**Crystals of space group Cmcm: formation energy, volume per atom and density**

For this exercise I calculated the formation energy, volume per atom and density of 17 crystals of space group Cmcm with PBE, running CP2K, and collected the results in the table below. Unlike the other columns, the mean atomic mass needs no calculation beyond the formula.

| crystal | formation energy (eV/atom) | volume per atom (Å³) | mean atomic mass (u) | density (g/cm³) |
|---|---|---|---|---|
| Y3NbO7 | −3.3251 | 13.38 | 43 | 5.3 |
| VBiSe4 | −0.3336 | 33.27 | 96 | 4.8 |
| Ga2Tl2Te3S | −0.4397 | 31.21 | 120 | 6.4 |
| FeAsO4 | −1.0406 | 12.29 | 32 | 4.4 |
| ScBiSeO2 | −1.8710 | 17.72 | 73 | 6.8 |
| SrPb | −0.5476 | 38.02 | 147 | 6.4 |
| Cr2WB3 | −0.4602 | 9.11 | 53 | 9.7 |
| Y3TaO7 | −3.4719 | 13.38 | 51 | 6.3 |
| MgSeO4 | −1.2289 | 12.98 | 28 | 3.6 |
| FePO4 | −1.7718 | 11.34 | 25 | 3.7 |
| NbGe2 | −0.1905 | 17.19 | 79 | 7.7 |
| Ga2Tl2Te3Se | −0.4323 | 31.73 | 126 | 6.6 |
| Au2PbP2 | −0.1639 | 21.73 | 133 | 10.1 |
| CsLaZnTe3 | −1.1778 | 40.83 | 120 | 4.9 |
| CoSnH3 | 0.2611 | 11.33 | 36 | 5.3 |
| MgBi2 | −0.0497 | 28.86 | 147 | 8.5 |
| ZnGe2O5 | −1.4163 | 11.33 | 36 | 5.3 |

No crystal in the table has a density above that of Au2PbP2 (10.1 g/cm³) or below that of MgSeO4 (3.6 g/cm³). Crystals with a higher mean atomic mass mostly have a higher density as well. Among the exceptions I count SrPb and Cr2WB3. Here the crystal with the higher mean atomic mass, SrPb (147 u against 53 u), has the lower density (6.4 g/cm³ against 9.7 g/cm³). Although the atoms of SrPb are heavier, it is the less dense of the two. Its volume per atom is 38.02 Å³, compared with 9.11 Å³ for Cr2WB3, and that extra room is the whole reason. If I take only the 7 crystals that contain oxygen, the mean density is 5.1 g/cm³. Without them it is 7.0 g/cm³. Whether all of these crystals can be made is not something these calculations show. Some of them exist only on paper.